Values of minimum direct gaps in crystals of two elements

For 11 crystals of two elements, the minimum direct gaps were calculated with WC in Quantum ESPRESSO and are given below. Geometries were taken from a prior relaxation with PBEsol. The mean atomic mass is not a result of the calculations. It follows from the formula.

```
crystal         mean atomic mass (u)  minimum direct gap (eV)
TiO2 (Pbcn)                       27                     2.73
HfS2 (rutile)                     81                     0.28
RbO (P-62m)                       51                     2.10
ZnO (wurtzite)                    41                     0.66
TiO2 (Pnma)                       27                     3.32
SiO2 (C222_1)                     20                     5.70
FeF3 (R-3c)                       28                     1.89
SnO2 (rutile)                     50                     0.84
SnO2 (P3_221)                     50                     1.76
KO (P-62m)                        28                     2.31
AlF3 (R-3c)                       21                     7.79
```

Minimum direct gap and mean atomic mass mostly move in opposite directions in this set. The trend does not hold for RbO compared with ZnO. With a minimum direct gap of 2.10 eV against 0.66 eV, RbO still has the higher mean atomic mass, 51 u against 41 u. AlF3 has the largest minimum direct gap in the table (7.79 eV), and HfS2 has the smallest minimum direct gap (0.28 eV).